This table reports the elastic constant C13 and volume per atom of 15 crystals of space group P4/mmm, calculated with MACE-MPA-0 using MACE.

```
crystal     C13 (GPa)  volume per atom (Å³)
Mg4PbSb2P2       32.5                 27.36
Cd7Si            37.6                 21.91
BaPbO2           49.5                 20.05
Sc2CoPb          53.6                 19.78
CsNaNb2O6        78.5                 13.71
BaCaHf2O6        83.2                 14.33
LaSnB12          92.8                 10.40
LaNbC2           94.3                 14.90
V3Zn8Ag          95.5                 14.51
CsLuTi2O6       106.2                 12.29
Ti4Cu3Ir        128.4                 14.63
Co6PtRuC2       136.3                 10.57
TiNiSi2         148.4                 12.54
ZnNi3Ru2        169.8                 12.28
Co2RhMo         177.6                 12.70
```

There is a general tendency for the elastic constant C13 to be lower where the volume per atom is larger. This does not hold for Co2RhMo compared with LaSnB12. With a larger volume per atom, 12.70 Å³ versus 10.40 Å³, Co2RhMo nonetheless has a higher elastic constant C13, 177.6 GPa versus 92.8 GPa. Across the table, the elastic constant C13 ranges from 32.5 GPa for Mg4PbSb2P2 to 177.6 GPa for Co2RhMo.